Electron affinity, band gap and ionisation energy of films that contain antimony

r2SCAN calculations in VASP give the electron affinity, band gap and ionisation energy of the 9 films that contain antimony listed here. The structures were relaxed beforehand with LDA.

| crystal | crystal structure | film | electron affinity (eV) | band gap (eV) | ionisation energy (eV) |
|---|---|---|---|---|---|
| LiZnSb(11-20) | P6_3mc | 8.7 Å | 3.25 | 0.872 | 4.12 |
| Ga3SbAs2(10-10) | – | 10 Å, Sb at the surface | 3.82 | 0.433 | 4.26 |
| CdSb(010) | Pbca | 8.2 Å | 3.75 | 0.885 | 4.63 |
| InSb(110) | zinc blende | 13.7 Å | 3.82 | 0.895 | 4.72 |
| In5Sb3P2(110) | – | 11 Å, P at the surface | 4.31 | 0.609 | 4.92 |
| Sb4Te3S3(010) | C2/m | 8.1 Å | 4.01 | 0.999 | 5.01 |
| AlGa2Sb3(11-20) | P3m1 | 4.3 Å | 3.72 | 1.378 | 5.10 |
| B3SbAsP(11-20) | P3m1 | 6.8 Å | 4.73 | 0.522 | 5.25 |
| Al5InSb6(10-10) | P31m | 6.5 Å | 4.54 | 0.740 | 5.28 |

B3SbAsP(11-20) has the largest electron affinity, 4.73 eV, and LiZnSb(11-20) the smallest, 3.25 eV. In most cases, the crystals with the higher ionisation energy also have the larger electron affinity. AlGa2Sb3(11-20) and Ga3SbAs2(10-10) run against this: AlGa2Sb3(11-20) has the higher ionisation energy (5.10 eV against 4.26 eV), yet its electron affinity is smaller (3.72 eV against 3.82 eV).